All values in the table were calculated with SevenNet-0 using SevenNet. They cover the density, formation energy and maximum zone-centre phonon frequency without LO shift of 15 crystals of space group P3m1.

```
crystal	density (g/cm³)	formation energy (eV/atom)	max. phonon at Γ, no LO shift (cm⁻¹)
GdScO3	6.40	-3.4391	559.3
Be3HgSe2S2	4.97	-0.6175	598.7
Co6Ag5Ru3	10.02	0.2481	322.1
CoNiRuGe6	7.48	-0.1982	225.5
AuBS2	7.07	0.0830	679.8
TaWMoN3	13.15	-0.5396	633.3
MgZnGeO3	4.27	-1.6400	559.0
Zr4Hf2B5C	7.67	-0.4727	583.9
ZnIn6SiN8	6.32	-0.1016	677.9
HfSi5Ge2C4	4.98	0.0644	804.8
TaSi3C4	5.76	-0.2133	818.6
Al2SbAs	3.90	-0.3155	310.9
Fe8W3Mo	12.45	-0.1370	421.1
ZrVCN	6.30	-0.6592	590.8
AlIn2Bi3	6.41	0.0393	215.0
```

There is no clear relation between maximum zone-centre phonon frequency without LO shift and density in this table. The mean maximum zone-centre phonon frequency without LO shift is 767.1 cm⁻¹ for the 3 crystals that contain silicon and 474.9 cm⁻¹ for all others. Of all entries, the maximum zone-centre phonon frequency without LO shift is highest for TaSi3C4, at 818.6 cm⁻¹, and lowest for AlIn2Bi3, at 215.0 cm⁻¹.